Calculations with Stillinger-Weber in LAMMPS provided the minimum optical phonon frequency, shear modulus and elastic constant C44 for the 13 crystals that contain tellurium in the following table.

```
crystal      structure  min. optical phonon at Γ (cm⁻¹)  shear modulus (GPa)  C44 (GPa)
Hg5Te4Se           I-4                            51.48                15.12         18
Hg4Te3Se         I-42m                            54.61                15.29         19
Hg5TeSe4         I-4m2                            33.04                17.22         21
CdHg5Te3S3        P3m1                            21.37                17.55         17
Cd2Hg2Te3Se        R3m                            30.03                18.15         16
Hg5TeS4          I-4m2                            36.92                20.14         26
Zn4CdTe5           R3m                            30.43                20.39         17
Zn3CdTe3Se        P3m1                            40.76                22.03         21
Cd4Hg2TeSe5       P3m1                            27.25                24.32         22
Zn5Te4Se           I-4                            82.47                24.61         28
Zn5TeS4          I-4m2                            52.02                26.64         24
Zn3TeS2          I-4m2                            90.06                29.04         27
Zn4TeSeS2          R3m                            53.85                36.08         29
```

The elastic constant C44 ranges from 16 GPa for Cd2Hg2Te3Se to 29 GPa for Zn4TeSeS2. There is a tendency for the shear modulus to be higher where the elastic constant C44 is higher. Compared with Zn4CdTe5, Hg5TeSe4 has the higher elastic constant C44 (21 GPa against 17 GPa), but its shear modulus, 17.22 GPa, is lower than the 20.39 GPa of Zn4CdTe5. Taking only the 5 crystals that contain cadmium, the mean elastic constant C44 comes to 19 GPa. The remaining crystals give 24 GPa. Some of these crystals exist only on paper, and calculations like these cannot tell which of them can be made.